Computed data for point defects in crystals that contain tungsten: distance to the site's neighbours and substitution energy

We calculated the distance to the site's neighbours and substitution energy of 19 point defects in crystals that contain tungsten with PET-OMat-S+D3(BJ) in UPET. The table collects the results.

| crystal | crystal structure | defect | mean distance to neighbours (Å) | substitution energy (eV) |
|---|---|---|---|---|
| WMoSe2S2 | P3m1 | P-doped, cell of 24 atoms | 2.43 | 1.50 |
| WMo3S8 | Pmm2 | Re-doped, cell of 24 atoms | 2.39 | 1.25 |
| WMoTeSe3 | P3m1 | Sb-doped, cell of 24 atoms | 2.73 | 0.69 |
| WSe2 | P6_3/mmc | P-doped, cell of 24 atoms | 2.45 | 0.87 |
| W2SeS3 | P3m1 | N-doped, cell of 24 atoms | 2.03 | 1.86 |
| ZrWN2 | P-6 | Ti-doped, cell of 36 atoms | 2.02 | 0.06 |
| W4Se3S5 | P3m1 | N-doped, cell of 36 atoms | 2.04 | 1.89 |
| W4SeS7 | P3m1 | Ta-doped, cell of 48 atoms | 2.43 | −0.83 |
| WS2 | R3m | Cr-doped, cell of 48 atoms | 2.32 | 0.50 |
| WMoSe4 | P-6m2 | Bi-doped, cell of 24 atoms | 2.80 | 4.73 |
| WMo3TeS7 | P3m1 | Sc-doped, cell of 36 atoms | 2.66 | −0.60 |
| WMoS4 | P-3m1 | V-doped, cell of 48 atoms | 2.35 | −0.06 |
| W3MoSe4S4 | P3m1 | Bi-doped, cell of 36 atoms | 2.85 | 2.46 |
| WMo3Se4S4 | P3m1 | Ta-doped, cell of 36 atoms | 2.55 | −0.21 |
| W2TeSe3 | P3m1 | Sb-doped, cell of 24 atoms | 2.77 | 0.72 |
| W3MoS8 | Pmm2 | As-doped, cell of 24 atoms | 2.56 | 1.74 |
| WTeS | P-3m1 | As-doped, −2.25% biaxial strain in the (0001) plane, cell of 24 atoms | 2.58 | −0.21 |
| W2Mo2TeS7 | P3m1 | Cl-doped, cell of 36 atoms | 2.51 | 0.75 |
| W2TeSeS2 | P3m1 | Nb-doped, cell of 24 atoms | 2.60 | −1.04 |

In this set, the substitution energy does not follow the distance to the site's neighbours in any clear way. Nearly equal distance to the site's neighbours does not imply similar substitution energy: Bi-doped WMoSe4 and Sb-doped W2TeSe3 have 2.80 Å and 2.77 Å, but 4.73 eV and 0.72 eV. Of all entries, Bi-doped WMoSe4 has the highest substitution energy and Nb-doped W2TeSeS2 the lowest substitution energy, with 4.73 eV and −1.04 eV.

The defects considered are neutral, and the pure elements serve as the reservoirs for exchanged atoms.